Maximum gap near the Fermi level, maximum atomic spin moment and change in volume per atom of 10 point defects in crystals that contain sodium, from PBEsol calculations in Quantum ESPRESSO 7.5.

```
crystal    crystal structure                                             defect  max. gap near the Fermi level (eV)  max. spin moment of an atom (μB)  change in volume (%)
NaPN2                  I-42d                         Ge-doped, cell of 32 atoms                                 4.6                               0.1                 3.069
NaLiTa2O6                 R3                         Hf-doped, cell of 40 atoms                                 3.2                               0.1                 1.233
NaNO3                   R-3c                                           12.5% Ge                                 3.0                               0.2                 3.702
Na3LiI4                P-43m                         Cd-doped, cell of 32 atoms                                 2.6                               0.3                 2.216
NaAlH2CO5               Imma                          P-doped, cell of 40 atoms                                 2.5                               0.2                 3.627
Na3BiO4                 Cmmm   12.5% N, −0.8% biaxial strain in the (001) plane                                 1.4                               0.7                 0.462
NaNbO3                   R3c                                            8.33% N                                 1.3                               0.5                 1.067
NaCrO2                  R-3m                          S-doped, cell of 28 atoms                                 1.2                               2.4                 5.087
Na2PdC2                P-3m1  8.33% B, −1.2% biaxial strain in the (0001) plane                                 0.4                               0.2                 0.616
NaCrS2                  R-3m                         Ni-doped, cell of 28 atoms                                 0.4                               2.6                -0.947
```

Maximum atomic spin moment tends to fall as maximum gap near the Fermi level rises in this table. Against the trend, Na3BiO4 with 12.5% N has a larger maximum gap near the Fermi level than Na2PdC2 with 8.33% B, 1.4 eV against 0.4 eV, while its maximum atomic spin moment of 0.7 μB is larger than the 0.2 μB of Na2PdC2 with 8.33% B.